For 7 crystals of three elements, the effective hole mass, static permittivity, shear modulus and minimum optical phonon frequency given below were calculated with PBEsol using VASP 6.6.1.

| crystal | hole mass (mₑ) | static relative permittivity | shear modulus (GPa) | min. optical phonon at Γ (cm⁻¹) |
|---|---|---|---|---|
| Mg4ZnO5 (Immm) | 2.117 | 12 | 112.30 | 135 |
| Al4As3P (Cm) | 0.314 | 11 | 39.43 | 70 |
| ZrHfO4 (R-3m) | 0.703 | 37 | 116.30 | 107 |
| YGa2N3 (I-4m2) | 0.895 | 13 | 34.34 | 120 |
| RbYTe2 (R-3m) | 0.317 | 13 | 17.72 | 66 |
| CaPbO2 (P-6m2) | 0.719 | 35 | 34.35 | 92 |
| Al2AsP (I-42d) | 0.289 | 11 | 42.51 | 105 |

The largest effective hole mass belongs to Mg4ZnO5, at 2.117 mₑ. The smallest belongs to Al2AsP, at 0.289 mₑ. Crystals with a higher minimum optical phonon frequency mostly have a larger effective hole mass as well.

The tendency does not hold for Al2AsP and RbYTe2. Although Al2AsP has the higher minimum optical phonon frequency, 105 cm⁻¹ compared with 66 cm⁻¹, its effective hole mass of 0.289 mₑ is smaller than the 0.317 mₑ of RbYTe2. The 3 crystals that contain oxygen have a mean effective hole mass of 1.180 mₑ, the others one of 0.454 mₑ.